Calculated formation energy and effective electron mass of crystals of space group R-3

Calculated values of the formation energy and effective electron mass are given below for 13 crystals of space group R-3. They were obtained with PBEsol, using GPAW 26.7.0. The mean atomic mass given in the table is not a result of the calculations but follows directly from the formula.

```
crystal	mean atomic mass (u)	formation energy (eV/atom)	electron mass (mₑ)
Ba8ZrHfO12	70.9	-2.896	5.546
Ba3WO6	69.2	-2.686	0.946
HfCu2WO6	58.5	-1.945	0.549
TaNbAg2O6	58.6	-1.942	0.445
ZrCu2WO6	49.8	-1.940	0.525
Ba2Hf7S16	81.5	-1.666	1.737
TiZnCl6	40.7	-1.381	1.560
YScB2S6	34.8	-1.153	0.886
AlInS3	47.6	-0.848	0.138
TiZnI6	109.3	-0.810	1.083
ScInB2S6	37.4	-0.779	0.783
BaNi2N2O8	31.6	-0.718	6.597
CdPtCl6	65.0	-0.708	1.101
```

Among the crystals listed, BaNi2N2O8 has the largest effective electron mass, at 6.597 mₑ, whereas the smallest effective electron mass, 0.138 mₑ, belongs to AlInS3. The values of the mean atomic mass are scattered without apparent order when they are set against the effective electron mass. The crystals TiZnI6 and CdPtCl6 have nearly the same effective electron mass (1.083 mₑ and 1.101 mₑ), yet their mean atomic masses differ clearly (109.3 u and 65.0 u).